# Calculated net spin moment per atom, lattice parameter c and formation energy of crystals of space group P6_3/mcm that contain bismuth

For 7 crystals of space group P6_3/mcm that contain bismuth, the table gives the net spin moment per atom, lattice parameter c and formation energy. These are calculated values, obtained with PBE in VASP 6.6.1. The mean atomic mass is not a result of the calculations. It follows directly from the formula.

| crystal | mean atomic mass (u) | net moment per atom (μB) | c (Å) | formation energy (eV/atom) |
|---|---|---|---|---|
| Ta5FeBi3 | 176 | 0.000 | 5.555 | 0.503 |
| Mn5CuBi3 | 107 | 1.893 | 5.552 | 0.416 |
| Hf2Mn3CuBi3 | 135 | 1.103 | 5.894 | 0.228 |
| Hf5FeBi3 | 175 | 0.000 | 5.841 | -0.127 |
| Hf5CoBi3 | 175 | 0.000 | 5.805 | -0.175 |
| Sc5MnBi3 | 101 | 0.049 | 6.038 | -0.401 |
| La3MnBi5 | 169 | 0.384 | 6.612 | -0.640 |

The mean net spin moment per atom is 0.857 μB for the 4 crystals that contain manganese and 0.000 μB for all others. On the whole, a higher mean atomic mass goes with a smaller net spin moment per atom, but not in every case. The trend does not hold for Hf2Mn3CuBi3 and Sc5MnBi3. With 135 u against 101 u, Hf2Mn3CuBi3 has the higher mean atomic mass, and still its net spin moment per atom, at 1.103 μB, is larger than that of Sc5MnBi3, at 0.049 μB.